**Calculated volume per atom and elastic constant C33 of crystals of space group P-6m2**

Calculations with SevenNet-l3i5 in SevenNet 0.13.0 give the volume per atom and elastic constant C33 of the 9 crystals of space group P-6m2 listed here.

| crystal | volume per atom (Å³) | C33 (GPa) |
|---|---|---|
| AgAu2Sb | 20.2 | 130.9 |
| Zr6BiSb | 22.8 | 161.1 |
| Ti6BiSb | 18.3 | 166.8 |
| Ti3Mn3Sn2 | 16.1 | 168.0 |
| Hf6BiSb | 22.2 | 186.7 |
| Sc2GaInO6 | 12.4 | 219.0 |
| Sc2AlInO6 | 12.0 | 233.5 |
| PdPt5 | 15.7 | 287.2 |
| TiNbN2 | 10.4 | 411.7 |

As a rule, a higher elastic constant C33 goes with a smaller volume per atom, though the pattern is not strict. Hf6BiSb and Ti6BiSb go against this tendency. The elastic constant C33 of Hf6BiSb is higher (186.7 GPa against 166.8 GPa), while its volume per atom is larger: 22.2 Å³ against 18.3 Å³. The 4 crystals that contain antimony have a mean elastic constant C33 of 161.4 GPa, compared with 263.9 GPa for the others.